Listed here are 12 crystals that contain selenium with their maximum zone-centre phonon frequency without LO shift, minimum optical phonon frequency and volume per atom, as calculated with SG4 in VASP.

| crystal | max. phonon at Γ, no LO shift (cm⁻¹) | min. optical phonon at Γ (cm⁻¹) | volume per atom (Å³) |
|---|---|---|---|
| InCu2BSe4 (I-4) | 538.12 | 53 | 20.09 |
| AlAuSeS (I2_12_12_1) | 414.02 | -42 | 21.82 |
| ZnCdSeS (Pmm2) | 270.12 | 57 | 23.46 |
| GaHgSbSe (R3m) | 229.26 | 27 | 28.58 |
| ZnCu2GeSe4 (I-42m) | 263.56 | 56 | 21.38 |
| Ba2HfSe2S2 (I4/mmm) | 362.87 | 55 | 27.71 |
| Ga3CuP2Se2 (P-4m2) | 364.84 | 51 | 20.68 |
| TlCu2BSe4 (I-4) | 529.39 | 47 | 20.54 |
| InCuSe2 (I-42d) | 212.08 | 51 | 24.06 |
| MgCdSeS (Pmm2) | 334.38 | 61 | 25.26 |
| BiSbSe3 (C2/m) | 187.77 | -74 | 26.27 |
| ScCuSe2 (I-42d) | 282.40 | 28 | 23.54 |

I see a general tendency for the maximum zone-centre phonon frequency without LO shift to be lower in crystals whose volume per atom is larger. Compare Ba2HfSe2S2 and ZnCu2GeSe4. Although the volume per atom of Ba2HfSe2S2 (27.71 Å³) is larger than that of ZnCu2GeSe4 (21.38 Å³), the maximum zone-centre phonon frequency without LO shift of Ba2HfSe2S2 (362.87 cm⁻¹) is higher than that of ZnCu2GeSe4 (263.56 cm⁻¹). Ga3CuP2Se2 and TlCu2BSe4 have nearly the same volume per atom, 20.68 Å³ and 20.54 Å³, but clearly different maximum zone-centre phonon frequencies without LO shift: 364.84 cm⁻¹ and 529.39 cm⁻¹.

The phonon frequencies below follow the usual convention: an imaginary frequency is printed as a negative number. A single negative value is enough to show that this form of the structure is not stable. Some of these crystals exist only on paper, and calculations like these do not show whether all of them can be made.